# Calculated densities of crystals of space group Pm-3m

The unnamed code was used with r2SCAN to calculate the densities of 10 crystals of space group Pm-3m. The table gives the results. Mean atomic mass depends only on the formula. It is not a result of the calculations.

| crystal | mean atomic mass (u) | density (g/cm³) |
|---|---|---|
| Na | 22.99 | 1.0 |
| Rb | 85.47 | 1.4 |
| Sc | 44.96 | 2.9 |
| C | 12.01 | 3.6 |
| Br | 79.90 | 4.5 |
| CaSn3Se4 | 89.01 | 5.5 |
| La | 138.91 | 6.4 |
| ZnCd3Ni | 92.26 | 6.5 |
| Mn3SbN | 60.12 | 6.9 |
| W | 183.84 | 16.9 |

In most pairs of crystals, the one with the higher density also has the higher mean atomic mass. Check Mn3SbN and CaSn3Se4 for yourself. Mn3SbN has the higher density (6.9 g/cm³, against 5.5 g/cm³ for CaSn3Se4), yet its mean atomic mass (60.12 u) is lower than that of CaSn3Se4 (89.01 u). CaSn3Se4 has the heavier atoms, yet it is the less dense of the two. Its atoms take up more room: 27.1 Å³ per atom against 14.5 Å³ for Mn3SbN. That accounts for it, since density is mean atomic mass over volume per atom. For W, the density is 16.9 g/cm³. No other crystal here reaches that. At the other end stands Na, with 1.0 g/cm³.